## Summary of volume per atom and density in crystals of space group Pn-3m

The table lists volume per atom and density for 20 crystals of space group Pn-3m, calculated with PBE in GPAW. Only the mean atomic mass is not a calculated quantity, as it is set by the formula.

<table>
<tr><th>crystal</th><th>volume per atom (Å³)</th><th>density (g/cm³)</th><th>mean atomic mass (u)</th></tr>
<tr><td>Hg3Bi2</td><td>36.023</td><td>9.4</td><td>203.9</td></tr>
<tr><td>Au2S</td><td>25.688</td><td>9.2</td><td>142.0</td></tr>
<tr><td>Cd3Bi2</td><td>34.714</td><td>7.2</td><td>151.0</td></tr>
<tr><td>Zn3Bi2</td><td>28.543</td><td>7.1</td><td>122.8</td></tr>
<tr><td>Ag2O</td><td>18.576</td><td>6.9</td><td>77.2</td></tr>
<tr><td>Sn3Bi2</td><td>39.077</td><td>6.6</td><td>154.8</td></tr>
<tr><td>Hg2S</td><td>39.157</td><td>6.1</td><td>144.4</td></tr>
<tr><td>Cd3As2</td><td>26.832</td><td>6.0</td><td>97.4</td></tr>
<tr><td>Cu2O</td><td>13.451</td><td>5.9</td><td>47.7</td></tr>
<tr><td>Zr2HO3</td><td>10.951</td><td>5.8</td><td>38.6</td></tr>
<tr><td>Zn3As2</td><td>20.997</td><td>5.5</td><td>69.2</td></tr>
<tr><td>Ag2S</td><td>26.884</td><td>5.1</td><td>82.6</td></tr>
<tr><td>Mg3Bi2</td><td>31.981</td><td>5.1</td><td>98.2</td></tr>
<tr><td>Cu2Se</td><td>24.175</td><td>4.7</td><td>68.7</td></tr>
<tr><td>Zn3P2</td><td>18.567</td><td>4.6</td><td>51.6</td></tr>
<tr><td>Cu2S</td><td>20.551</td><td>4.3</td><td>53.1</td></tr>
<tr><td>In2S</td><td>46.597</td><td>3.1</td><td>87.2</td></tr>
<tr><td>Mg3As2</td><td>24.004</td><td>3.1</td><td>44.6</td></tr>
<tr><td>KNa3O2</td><td>16.907</td><td>2.3</td><td>23.3</td></tr>
<tr><td>Mg3P2</td><td>21.813</td><td>2.1</td><td>27.0</td></tr>
</table>

Of all entries, In2S has the largest volume per atom, at 46.597 Å³, and Zr2HO3 the smallest, at 10.951 Å³. Where the mean atomic mass is higher, the volume per atom is usually larger too. This does not hold for Au2S and In2S. Although Au2S has the higher mean atomic mass (142.0 u against 87.2 u), its volume per atom of 25.688 Å³ is smaller than the 46.597 Å³ of In2S.